Band gaps of crystals of space group R3m that contain sulfur

For 10 crystals of space group R3m that contain sulfur we have calculated the band gaps with PBE, and the runs were done in CP2K 2026.2. The results are tabulated below. Before these calculations, all structures were relaxed with PBEsol. Mean atomic masses are worked out from the formulae alone and are not part of the computed results.

| crystal | band gap (eV) | mean atomic mass (u) |
|---|---|---|
| CrCuS2 | 0.41 | 44.92 |
| SrSnS3 | 0.38 | 60.50 |
| BaHfS2 | 0.00 | 94.99 |
| SrPbS3 | 0.00 | 78.20 |
| ZnS | 2.22 | 48.72 |
| SrGeS3 | 0.23 | 51.29 |
| Hg5Te2Se2S | 0.00 | 144.82 |
| ScAgS2 | 1.10 | 54.24 |
| Cd5Te2SeS2 | 0.00 | 96.03 |
| Zn2SeS | 1.52 | 60.45 |

By and large, the mean atomic mass falls as the band gap rises. Crystals whose band gap is larger tend to have a mean atomic mass that is lower. Zn2SeS goes against this: its band gap is larger than that of CrCuS2 (1.52 eV against 0.41 eV), yet its mean atomic mass is higher (60.45 u against 44.92 u). In the series SrGeS3 0.23 eV, SrSnS3 0.38 eV, SrPbS3 0.00 eV, only one element is swapped for the next one down its group, and the band gap does not move in one direction all the way.